## Density, volume per atom and formation energy of crystals of space group R-3m

The following table collects density, volume per atom and formation energy for 16 crystals of space group R-3m. These are calculated values, obtained with PET-OMat-S using UPET. Unlike the other columns, the mean atomic mass does not come from the calculations but from the formula of each crystal.

```
crystal     density (g/cm³)  mean atomic mass (u)  volume per atom (Å³)  formation energy (eV/atom)
CrCuS2                  4.0                 44.92                 18.57                      -0.504
Zr2Nb3N5                7.7                 53.12                 11.45                      -1.285
Hf2Ti3N5                9.1                 57.06                 10.46                      -1.777
YInN2                   7.0                 57.94                 13.84                      -0.781
CoNi                    9.1                 58.81                 10.79                       0.008
Y3N2                    5.3                 58.95                 18.56                      -1.409
NaDyS2                  4.5                 62.40                 22.94                      -1.861
Al3Ir                   7.3                 68.29                 15.48                      -0.352
Ru2N                   10.7                 72.05                 11.17                       0.494
CrAuS2                  6.7                 78.27                 19.37                      -0.529
Hf3NbN4                12.4                 85.55                 11.50                      -1.607
FeMo3                   9.7                 85.92                 14.73                       0.160
Ni3Pt                  12.5                 92.79                 12.30                       0.020
Hf2Ta3C5               13.6                 95.99                 11.70                      -0.810
GaIn4Sb4As              6.7                109.10                 26.89                       0.029
Cd4SnTe5                6.8                120.63                 29.59                      -0.291
```

Among the crystals in the table, Cd4SnTe5 has the largest volume per atom (29.59 Å³), and Hf2Ti3N5 has the smallest volume per atom (10.46 Å³). If we compare the volume per atom with the density, we see a general tendency for a larger volume per atom to come with a lower density. We should not read too much into this tendency. For Hf2Ta3C5 the volume per atom is 11.70 Å³ and for Hf2Ti3N5 it is 10.46 Å³, so Hf2Ta3C5 has the larger volume per atom. Its density, however, is higher, at 13.6 g/cm³ against 9.1 g/cm³. Why is Hf2Ta3C5 the denser crystal when its volume per atom is larger? Density equals the mean atomic mass divided by the volume per atom, and the atoms of Hf2Ta3C5 are heavier on average: 95.99 u compared with 57.06 u for Hf2Ti3N5. That accounts for it. The tendency does not hold for Ni3Pt and CoNi either. Of the two, Ni3Pt has the larger volume per atom, 12.30 Å³ against 10.79 Å³ for CoNi, while its density, 12.5 g/cm³, is higher than the 9.1 g/cm³ found for CoNi. Density is the mean atomic mass divided by the volume per atom. For Ni3Pt the volume per atom is larger than for CoNi, but the mean atomic mass is also larger, 92.79 u against 58.81 u, and this is why Ni3Pt ends up denser. On average, the volume per atom is 11.22 Å³ for the 3 crystals that contain hafnium and 17.36 Å³ for the rest. The volume per atom is almost the same for Zr2Nb3N5 and Hf3NbN4, at 11.45 Å³ and 11.50 Å³. Their densities, 7.7 g/cm³ and 12.4 g/cm³, differ clearly.